Summary of minimum direct gaps for crystals that contain hafnium

We calculated the minimum direct gaps of 9 crystals that contain hafnium with r2SCAN, using VASP, and the results are given below. The geometries used here came from an earlier relaxation with r2SCAN+D3(BJ). The mean atomic mass needed no calculation beyond the formula.

| crystal | structure | minimum direct gap (eV) | mean atomic mass (u) |
|---|---|---|---|
| Hf4PtSe8S2 | P3m1 | 1.210 | 107 |
| ZrHf4Se10 | C2/m | 1.105 | 106 |
| Hf4TiSe8S2 | P3m1 | 0.398 | 97 |
| Hf2TiS6 | P-3m1 | 0.742 | 66 |
| Hf2TiSe6 | P-3m1 | 0.395 | 98 |
| HfTiS4 | P2/m | 0.693 | 59 |
| HfTiS4 | C2/c | 0.851 | 59 |
| ZrHfSe2S2 | P3m1 | 1.557 | 82 |
| HfSeS | R3m | 1.282 | 97 |

The values showed no evident connection between minimum direct gap and mean atomic mass. Taken as a group, the 5 crystals that contain titanium averaged 0.616 eV in minimum direct gap, the remaining ones 1.288 eV.